**Films that contain gallium: band gap and mean nearest-neighbour distance**

We ran PBEsol calculations in Quantum ESPRESSO for 19 films that contain gallium, and the table gives their band gap and mean nearest-neighbour distance.

| crystal | crystal structure | film | band gap (eV) | mean nearest-neighbour distance (Å) |
|---|---|---|---|---|
| GaBi(001) | P4/nmm | 18.8 Å | 0.000 | 2.9158 |
| La5Al3Ga2Ge5(110) | – | 8 Å, Ga at the surface | 0.000 | 2.6765 |
| GaSb(110) | zinc blende | 8.6 Å | 0.500 | 2.6373 |
| Ga3Sb2As(100) | I-4m2 | 6.3 Å | 0.000 | 2.5540 |
| GaInSbAs(11-20) | R3m | 8.6 Å | 0.832 | 2.5381 |
| Li2GaRh(110) | F-43m | 8.4 Å | 0.000 | 2.4930 |
| GaInP2(11-20) | P3m1 | 8.0 Å | 1.624 | 2.3774 |
| Al2GaP2N(010) | – | 12 Å, N at the surface | 0.744 | 2.1643 |
| Ga2In3N5(110) | – | 8 Å, Ga at the surface | 0.000 | 2.1538 |
| GaInSbN(11-20) | R3m | 5.8 Å | 0.000 | 2.1336 |
| GaIn3N4(010) | Cm | 8.6 Å | 0.557 | 2.0131 |
| GaInN2(10-10) | R-3m | 4.5 Å | 0.000 | 1.9766 |
| LiGaO2(001) | I4_1/amd | 8.5 Å | 1.481 | 1.9738 |
| ZnGaTlO4(11-20) | R3m | 8.5 Å | 0.526 | 1.9608 |
| Sc2AlGa3N6(10-10) | P31m | 9.9 Å | 2.013 | 1.9207 |
| AlGaInN3(001) | P2_1 | 9.8 Å | 1.601 | 1.9022 |
| Al5GaN6(10-10) | P31m | 14.1 Å | 2.957 | 1.8656 |
| AlGaO3(11-20) | R-3 | 9.8 Å | 2.353 | 1.8544 |
| GaBN2(11-20) | R3m | 5.8 Å | 2.116 | 1.5600 |

Crystals with a larger band gap mostly have a smaller mean nearest-neighbour distance. Compare GaInSbAs(11-20) with GaInN2(10-10). With 0.832 eV, GaInSbAs(11-20) has a larger band gap than GaInN2(10-10) (0.000 eV), and still its mean nearest-neighbour distance of 2.5381 Å is larger than that of GaInN2(10-10), which is 1.9766 Å. For the 6 crystals that contain aluminium, the mean band gap is 1.611 eV. For all other crystals it is 0.587 eV.